### Crystals that contain manganese: net spin moment per atom and band gap

Calculations with HSE06 in the unnamed plane-wave code were carried out for 10 crystals that contain manganese. The table lists the resulting net spin moment per atom and band gap. The geometries used were taken from prior relaxations with PBEsol. Unlike the other columns, the mean atomic mass came directly from the composition.

| crystal | structure | mean atomic mass (u) | net moment per atom (μB) | band gap (eV) |
|---|---|---|---|---|
| MnSi | P2_13 | 41.51 | 1.09 | 0.00 |
| Sr3MnN3 | P6_3/m | 51.40 | 0.29 | 0.00 |
| MnGe2 | I4/mcm | 66.73 | 0.80 | 0.00 |
| MnCo2Sn | Heusler | 72.88 | 1.46 | 0.00 |
| MnNi3 | Cu3Au type | 57.75 | 1.44 | 0.00 |
| Li12Mn4SO11 | Amm2 | 18.25 | 0.57 | 1.53 |
| TiMnFeO5 | Amm2 | 29.83 | 0.00 | 2.13 |
| TiMnO4 | Pmn2_1 | 27.80 | 0.50 | 2.93 |
| MnO | R-3m | 35.47 | 0.00 | 3.07 |
| SrMnSO6 | P312 | 30.07 | 0.33 | 3.73 |

A pair with almost equal mean atomic mass but distinct band gap was TiMnFeO5 and SrMnSO6: 29.83 u and 30.07 u, against 2.13 eV and 3.73 eV. As a rule, where the mean atomic mass was higher, the band gap was smaller. MnO and Li12Mn4SO11 went against this trend. MnO had the higher mean atomic mass of the two (35.47 u against 18.25 u), yet its band gap was larger: 3.07 eV against 1.53 eV. Averaged over the 5 crystals that contain oxygen, the band gap was 2.68 eV. For the rest it was 0.00 eV.